For 7 crystals of space group I-42m that contain nitrogen, the table gives the volume per atom and density. These are calculated values, obtained with PET-OMat-S in UPET. The mean atomic mass column is read off the formula of each crystal and was not calculated.

| crystal | volume per atom (Å³) | mean atomic mass (u) | density (g/cm³) |
|---|---|---|---|
| AlGaIn2N4 | 13.5 | 47.8 | 5.896 |
| ZnGa2SnN4 | 12.8 | 47.4 | 6.152 |
| AlFe6PN2 | 10.2 | 42.1 | 6.838 |
| ZnGa2GeN4 | 11.7 | 41.7 | 5.899 |
| K2Li2HfTiN4 | 16.5 | 37.4 | 3.763 |
| GaAl3N4 | 10.9 | 25.8 | 3.928 |
| Al4SiSN2 | 15.4 | 24.5 | 2.648 |

The density is highest for AlFe6PN2, at 6.838 g/cm³, and lowest for Al4SiSN2, at 2.648 g/cm³. If we compare two crystals, the one with the higher density will in most cases have the smaller volume per atom. ZnGa2SnN4 and GaAl3N4 go against the tendency. Although the density of ZnGa2SnN4 is higher (6.152 g/cm³ versus 3.928 g/cm³), its volume per atom is larger than that of GaAl3N4 (12.8 Å³ versus 10.9 Å³). One might expect ZnGa2SnN4 to be less dense than GaAl3N4, since each atom takes up more room. Its atoms, however, are heavier on average (47.4 u compared with 25.8 u), and this is why ZnGa2SnN4 ends up denser.